Crystals of space group P-3m1 and their computed minimum direct gap and effective hole mass

For 15 crystals of space group P-3m1 I ran PBEsol calculations in FLEUR. The table shows the resulting minimum direct gap and effective hole mass. I didn't compute the mean atomic mass. It is simply worked out from the formula.

```
crystal    mean atomic mass (u)  minimum direct gap (eV)  hole mass (mₑ)
CaMg2Bi2                  101.3                      0.5           0.093
CaZn2As2                   64.1                      0.4           0.143
Si2Ge                      42.9                      1.2           0.178
CaMg2As2                   47.7                      1.6           0.231
CaMg2P2                    30.1                      2.3           0.328
Mg2SnS3                    43.9                      1.3           0.437
CsAu3O2                   126.0                      1.7           0.461
SrMg2N2                    32.8                      1.8           0.484
MgAl2C2                    20.5                      2.9           0.608
Be2CdN2                    31.7                      1.6           0.653
La2SeO2                    77.8                      2.5           0.959
Hf2SnO6                    63.5                      3.0           0.989
LuYO3                      62.4                      4.2           1.125
ScAl2InO6                  31.0                      3.1           1.602
Mg4CdSnO6                  35.4                      1.2           1.798
```

In general, the minimum direct gap and the effective hole mass go up together here. Where the minimum direct gap is larger, the effective hole mass tends to be larger too. I'd point to CaMg2P2 and Mg4CdSnO6 as one exception. The minimum direct gap is 2.3 eV for CaMg2P2 and 1.2 eV for Mg4CdSnO6, while the effective hole mass is 0.328 mₑ for CaMg2P2 and 1.798 mₑ for Mg4CdSnO6, so the effective hole mass of CaMg2P2 is smaller despite its larger minimum direct gap. The effective hole mass ranges from 0.093 mₑ for CaMg2Bi2 up to 1.798 mₑ for Mg4CdSnO6.